# Point defects in crystals that contain oxygen: maximum atomic spin moment and gap between filled and empty levels

For 10 point defects in crystals that contain oxygen, the maximum atomic spin moment and gap between filled and empty levels given here were calculated with revPBE, using SIESTA. The crystal structures had been relaxed with PBE before these calculations were performed.

| crystal | crystal structure | defect | max. spin moment of an atom (μB) | gap between filled and empty levels (eV) |
|---|---|---|---|---|
| LaYNb2O8 | C2 | La-on-Nb antisite (site 2 of 2), cell of 24 atoms | 0.450 | 0.393 |
| Ba2LaSbO6 | R-3 | P-doped, cell of 40 atoms | 0.671 | 0.365 |
| SrTiO3 | R3m | Bi-doped, cell of 35 atoms | 0.172 | 0.244 |
| SiO2 | C2 | Al-doped, cell of 24 atoms | 0.295 | 0.159 |
| NbVO5 | Cm | O vacancy (next to 1 Nb and 2 V), cell of 27 atoms | 0.800 | 0.080 |
| BaTiO3 | P4mm | O vacancy (next to 1 Ti), cell of 29 atoms | 0.379 | 0.000 |
| ZrHfO4 | I4_1/a | Zr vacancy, cell of 23 atoms | 0.707 | 0.000 |
| HfO2 | I4_1/amd | Sc-doped, cell of 30 atoms | 0.080 | 0.000 |
| Al2O3 | C2/m | Al vacancy (6-fold site), cell of 29 atoms | 0.502 | 0.000 |
| AlInO3 | R32 | In vacancy, cell of 39 atoms | 0.491 | 0.000 |

For this set of crystals, knowing the gap between filled and empty levels gives little indication of the maximum atomic spin moment.